Crystals of space group Pmm2 that contain oxygen: computed density and formation energy

I calculated the density and formation energy of 19 crystals of space group Pmm2 that contain oxygen with MACE-MPA-0 in MACE. The results are in the table. The mean atomic masses are taken from the formulas and were not calculated.

<table>
<tr><th>crystal</th><th>density (g/cm³)</th><th>formation energy (eV/atom)</th><th>mean atomic mass (u)</th></tr>
<tr><td>ScTaPb2O6</td><td>8.6</td><td>-2.51</td><td>73.63</td></tr>
<tr><td>ZrSn2Pb3O9</td><td>8.3</td><td>-1.88</td><td>72.95</td></tr>
<tr><td>KLuHf2O6</td><td>7.9</td><td>-3.36</td><td>66.70</td></tr>
<tr><td>NbAlPb2O6</td><td>8.0</td><td>-2.24</td><td>63.03</td></tr>
<tr><td>Hf3GeO8</td><td>9.1</td><td>-3.12</td><td>61.34</td></tr>
<tr><td>Hf3TiO8</td><td>8.9</td><td>-3.51</td><td>59.28</td></tr>
<tr><td>CaSn2PbO6</td><td>6.9</td><td>-1.90</td><td>58.07</td></tr>
<tr><td>HfTiSn2O6</td><td>6.5</td><td>-2.55</td><td>55.98</td></tr>
<tr><td>ScTaSn2O6</td><td>6.3</td><td>-2.46</td><td>55.93</td></tr>
<tr><td>Ba2ZnGeO5</td><td>5.6</td><td>-2.10</td><td>54.74</td></tr>
<tr><td>Ba2Ge2SO5</td><td>5.5</td><td>-1.90</td><td>53.20</td></tr>
<tr><td>ZrHfSn2O8</td><td>4.1</td><td>-2.54</td><td>52.93</td></tr>
<tr><td>Ba2TiRuO6</td><td>6.4</td><td>-2.55</td><td>51.96</td></tr>
<tr><td>NaLaSn2O6</td><td>6.0</td><td>-2.24</td><td>49.53</td></tr>
<tr><td>Zn2Cd2GeSnO8</td><td>6.2</td><td>-1.52</td><td>48.21</td></tr>
<tr><td>Zr2HfGeO8</td><td>6.9</td><td>-2.98</td><td>46.80</td></tr>
<tr><td>ZrHfTiSiO8</td><td>3.6</td><td>-3.19</td><td>39.47</td></tr>
<tr><td>YScO3</td><td>4.2</td><td>-3.39</td><td>36.37</td></tr>
<tr><td>SiGe3O8</td><td>5.6</td><td>-2.02</td><td>31.16</td></tr>
</table>

There is a tendency for the density to be higher in crystals whose mean atomic mass is higher. An exception is Ba2ZnGeO5: its mean atomic mass is higher than that of Zr2HfGeO8 (54.74 u against 46.80 u), yet its density is lower (5.6 g/cm³ against 6.9 g/cm³). The volume per atom is 16.26 Å³ for Ba2ZnGeO5 and 11.34 Å³ for Zr2HfGeO8. That difference explains why Ba2ZnGeO5 is the less dense crystal despite its heavier atoms, since density is mean atomic mass divided by volume per atom.